Values of minimum direct gaps for 11 crystals that contain germanium. They were calculated in VASP 6.6.1 with HSE06. The crystal structures come from an earlier relaxation with r2SCAN. Unlike the other columns, the mean atomic mass is derived from the formula.

| crystal | mean atomic mass (u) | minimum direct gap (eV) |
|---|---|---|
| Cu4Hg2GeSnSe8 (Amm2) | 92 | 0.401 |
| Zn2GePb2O8 (C2/m) | 57 | 1.869 |
| ZnAu2GeTe2Se2 (P1) | 118 | 1.927 |
| GeSnO4 (Cmmm) | 43 | 2.928 |
| Hf3GeO8 (Pmmm) | 61 | 3.298 |
| GeO2 (Pbcn) | 35 | 4.023 |
| Zr2HfGeO8 (Amm2) | 47 | 4.237 |
| ZrSi3Ge2N8 (Cc) | 31 | 4.446 |
| TiSiGeO6 (P2) | 27 | 6.145 |
| Si3GeO8 (Pmmm) | 24 | 6.217 |
| HfGeO4 (I4_1/a) | 53 | 6.335 |

- Minimum direct gap ranges from 0.401 eV for Cu4Hg2GeSnSe8 to 6.335 eV for HfGeO4.
- Minimum direct gap and mean atomic mass tend to move in opposite directions. Where the minimum direct gap is larger, the mean atomic mass is mostly lower.
- HfGeO4 goes against this: its minimum direct gap is larger than that of GeO2 (6.335 eV against 4.023 eV), yet its mean atomic mass is higher (53 u against 35 u).
- Mean minimum direct gap: 5.603 eV for the 3 crystals that contain silicon, 3.127 eV for the rest.